**Lattice parameter a, maximum zone-centre phonon frequency without LO shift and elastic constant C44 for crystals of space group P-43m that contain carbon**

The following table contains calculated lattice parameter a, maximum zone-centre phonon frequency without LO shift and elastic constant C44 for 9 crystals of space group P-43m that contain carbon. All calculations used PET-OMat-S and were run in UPET.

```
crystal,a (Å),"max. phonon at Γ, no LO shift (cm⁻¹)",C44 (GPa)
Ti3SnC4,4.8318,660.2,51
W3SiC4,4.6334,725.9,52
Mo3SiC4,4.6212,689.6,53
Ti3SiC4,4.6589,679.5,57
Ti3TaC4,4.7637,746.5,70
Ta3SiC4,4.7403,690.9,70
Si5C3,4.6667,682.3,149
Si3SnC4,4.5523,785.4,186
Ge3C5,4.3585,839.3,216
```

As a rule, though not in every case, the elastic constant C44 is higher for crystals whose maximum zone-centre phonon frequency without LO shift is higher. W3SiC4 and Si5C3 depart from this trend: W3SiC4 has the higher maximum zone-centre phonon frequency without LO shift (725.9 cm⁻¹ against 682.3 cm⁻¹), yet its elastic constant C44 is lower (52 GPa against 149 GPa). Averaged over the 3 crystals that contain titanium, the elastic constant C44 is 59 GPa. For the other crystals the average is 121 GPa.